We calculated the density and formation energy of 8 crystals that contain indium with r2SCAN. The calculations were run in VASP. The results are in the table. The mean atomic mass is fixed by the formula. The calculations do not change it. These results say nothing about whether the crystals can be made. Some of them exist only on paper.

| crystal | structure | density (g/cm³) | mean atomic mass (u) | formation energy (eV/atom) |
|---|---|---|---|---|
| CsInCl3 | cubic perovskite | 3.72 | 70.8 | −1.67 |
| AlIn2PN4 | Pm | 5.14 | 43.0 | −0.48 |
| AlInAsN | P3m1 | 5.09 | 57.7 | −0.28 |
| Ga5InSb5As | Cm | 5.52 | 95.6 | −0.24 |
| InAu | Pm | 11.93 | 155.9 | −0.18 |
| GaIn5N6 | P3m1 | 6.74 | 60.7 | −0.18 |
| InCuAu2 | P-6m2 | 13.53 | 143.1 | 0.03 |
| InSb2 | P6/mmm | 7.10 | 119.4 | 0.16 |

Crystals with a higher density mostly have a higher formation energy as well. This is a trend, not a strict rule. AlIn2PN4 does not fit the trend when compared with AlInAsN. It has the higher density of the two (5.14 g/cm³ and 5.09 g/cm³). However, its formation energy is lower (−0.48 eV/atom and −0.28 eV/atom). InSb2 has the highest formation energy in the table, at 0.16 eV/atom. CsInCl3 has the lowest formation energy, at −1.67 eV/atom.